The density of states near the Fermi level, change in volume per atom and distance to the site's neighbours of point defects in crystals that contain tin

Calculations with PBE+D3(BJ) in CP2K yield the density of states near the Fermi level, change in volume per atom and distance to the site's neighbours for 9 point defects in crystals that contain tin. These values make up the table.

| crystal | crystal structure | defect | DOS within 0.4 eV of the Fermi level (states/eV per atom) | change in volume (%) | mean distance to neighbours (Å) |
|---|---|---|---|---|---|
| SnGeSiC | R3m | Sb-doped, cell of 28 atoms | 0.13 | 0.920 | 2.33 |
| SiSn2Pb | Pmm2 | 25% In | 0.20 | -1.968 | 2.73 |
| CdSn5O6 | Pm | 8.33% N | 0.12 | -1.294 | 2.21 |
| GeSn | zinc blende | 25% Al | 0.31 | -5.155 | 2.51 |
| Si3Ge4Sn3C2 | Pmm2 | 12.5% As | 0.16 | 0.361 | 2.53 |
| Ge2Sn | P-3m1 | P-doped, cell of 24 atoms | 0.14 | -0.205 | 2.51 |
| SiSn9 | R3m | 11.1% Al | 0.26 | -3.945 | 2.66 |
| SnP | P-3m1 | Bi-doped, cell of 36 atoms | 0.23 | 0.774 | 2.75 |
| Au3Sn2Sb4 | P-3m1 | 6.25% Ga | 0.37 | -1.061 | 2.80 |

Among these crystals, Au3Sn2Sb4 with 6.25% Ga reaches the highest density of states near the Fermi level. The crystal with the lowest density of states near the Fermi level is CdSn5O6 with 8.33% N. The distance to the site's neighbours broadly follows the density of states near the Fermi level. One exception is GeSn with 25% Al. Its density of states near the Fermi level of 0.31 states/eV per atom exceeds the 0.20 states/eV per atom of SiSn2Pb with 25% In, but its distance to the site's neighbours (2.51 Å) is smaller than that of SiSn2Pb with 25% In (2.73 Å).